Below, 16 crystals that contain cadmium are listed together with their density, mean nearest-neighbour distance, effective electron mass and band gap. All values were obtained from calculations with PBE in VASP 6.6.1.

| crystal | structure | density (g/cm³) | mean nearest-neighbour distance (Å) | electron mass (mₑ) | band gap (eV) |
|---|---|---|---|---|---|
| Mg5CdO6 | P2/m | 4.42 | 2.13 | 0.31 | 2.7 |
| Cd3Sn3Se5S | P3m1 | 4.71 | 2.73 | 0.73 | 0.6 |
| Zn2CdTeSe2 | P3m1 | 5.30 | 2.57 | 0.06 | 0.4 |
| Cd5TeSe2S2 | I-4m2 | 5.14 | 2.65 | 0.06 | 0.4 |
| Cd12TeSe9S2 | Cm | 5.25 | 2.65 | 0.06 | 0.6 |
| Cd7Te4Se2S | Cm | 5.39 | 2.71 | 0.05 | 0.4 |
| Mg4CdO5 | I4/m | 4.57 | 2.09 | 0.29 | 2.3 |
| Rb2CdHgF6 | Fm-3m | 5.22 | 2.45 | 0.41 | 1.7 |
| Sc4ZnCdO8 | F-43m | 4.48 | 2.10 | 0.38 | 2.9 |
| MgCd2WO6 | I4/m | 7.34 | 2.03 | 0.32 | 1.7 |
| Cd3Br2Cl2F2 | Fmmm | 3.74 | 2.41 | 0.30 | 2.1 |
| BeCd2HgTe4 | Pm | 6.03 | 2.66 | 0.06 | 0.6 |
| Mg4ZnCd3Se3S5 | Cm | 3.71 | 2.48 | 0.18 | 1.8 |
| MgCdO2 | Cm | 4.85 | 2.05 | 0.22 | 1.1 |
| Zn3CdTe4 | Amm2 | 5.46 | 2.70 | 0.07 | 0.8 |
| BeCd2Te2Se | P3m1 | 5.35 | 2.55 | 0.09 | 0.5 |

In most cases, the band gap is smaller where the mean nearest-neighbour distance is larger. An exception is formed by Mg5CdO6 and MgCd2WO6: Mg5CdO6 has the larger mean nearest-neighbour distance (2.13 Å against 2.03 Å), yet its band gap is larger (2.7 eV against 1.7 eV). The largest mean nearest-neighbour distance in the table is found for Cd3Sn3Se5S (2.73 Å), the smallest for MgCd2WO6 (2.03 Å).